Surface energy and mean nearest-neighbour distance for a set of films that contain copper

The table below lists the surface energy and mean nearest-neighbour distance of 16 films that contain copper, calculated with PET-MAD-S 1.6 in UPET.

```
crystal,crystal structure,film,surface energy (J/m²),mean nearest-neighbour distance (Å)
InCuSe2(100),Pmn2_1,4.1 Å,0.3,2.3892
CdCu2(110),I4/mmm,8.7 Å,1.2,2.5222
CuAuSn2(10-10),P-3m1,7.5 Å,0.8,2.6316
CuAgSnSe3(010),Cm,6.2 Å,0.4,2.4399
Al4CuPt(11-20),R-3m,4.1 Å,1.5,2.4263
LaCu2Si2(100),I4/mmm,4.1 Å,1.5,2.4812
TiCu(100),P4/nmm,6.3 Å,2.3,2.5479
Al4CuRu(11-20),R-3m,6.2 Å,1.4,2.4451
Cu3Sn(100),Pmmn,6.4 Å,1.1,2.5971
Al3Cu(010),C2/m,8.3 Å,1.2,2.5957
Al2CuRh(010),C2/m,5.7 Å,1.8,2.4685
Al2CuAg2(001),Immm,6.8 Å,1.3,2.6087
InCuF4(100),C2/m,13.7 Å,1.0,2.0244
In8CuAu(010),C222,17.9 Å,0.5,2.7507
Hf4CuAg(100),C2/m,17.0 Å,2.7,2.8349
CuAg(11-20),R-3m,6.9 Å,1.3,2.5810
```

No clear connection between the surface energy and the mean nearest-neighbour distance can be seen among these crystals. Hf4CuAg(100) shows the largest mean nearest-neighbour distance in the table (2.8349 Å), while the smallest belongs to InCuF4(100) (2.0244 Å).